Below are 8 sheets that contain oxygen. For each, electron affinity, ionisation energy and minimum direct gap were calculated with LDA, using GPAW. Before these calculations, the structures had been relaxed with r2SCAN+rVV10.

| crystal | form | electron affinity (eV) | ionisation energy (eV) | minimum direct gap (eV) |
|---|---|---|---|---|
| B2O3 | single layer | 2.27 | 7.415 | 5.8 |
| HfSnO3 | single layer | 2.32 | 5.733 | 3.8 |
| SnPHO3 | 2 layers | 2.44 | 6.015 | 3.9 |
| CdH2O2 | 2 layers | 2.59 | 4.481 | 1.9 |
| PbO | 2 layers | 2.74 | 5.066 | 2.6 |
| SnO | single layer | 3.14 | 5.661 | 2.8 |
| GeO | 2 layers | 4.00 | 5.236 | 1.4 |
| MoO3 | 2 layers | 6.97 | 8.745 | 2.6 |

A larger electron affinity mostly goes with a smaller minimum direct gap. SnO and CdH2O2 break the trend. The electron affinity is larger for SnO (3.14 eV) than for CdH2O2 (2.59 eV). The minimum direct gap is larger for SnO (2.8 eV) than for CdH2O2 (1.9 eV). B2O3 has the largest minimum direct gap in the table, 5.8 eV. The smallest minimum direct gap belongs to GeO, with 1.4 eV.